Crystals of space group P2_1/c: band gaps

This table presents the band gaps of 13 crystals of space group P2_1/c. The values were computed with LAK using VASP. The underlying structures are those obtained from an earlier relaxation with PBE. The column for mean atomic mass follows from the formula of each crystal and does not depend on the calculations.

| crystal | band gap (eV) | mean atomic mass (u) |
|---|---|---|
| Ca2VSbO6 | 0.000 | 34.9 |
| Ca2VInO6 | 0.000 | 34.2 |
| WMoO4 | 0.000 | 57.3 |
| NbWO4 | 0.000 | 56.8 |
| TiWO4 | 0.000 | 49.3 |
| RuAs4 | 0.387 | 80.2 |
| LaAgTeS | 1.103 | 101.6 |
| SrPSe3 | 2.744 | 71.1 |
| SnSiO4 | 2.852 | 35.1 |
| TiO2 | 2.897 | 26.6 |
| SiGeO4 | 3.733 | 27.5 |
| ZrHfO4 | 4.319 | 55.6 |
| ScTaO4 | 4.346 | 48.3 |

No clear relation between the band gap and the mean atomic mass appears in this table. Splitting the table into the 3 crystals that contain tungsten and the remainder gives mean band gaps of 0.000 eV and 2.238 eV, respectively.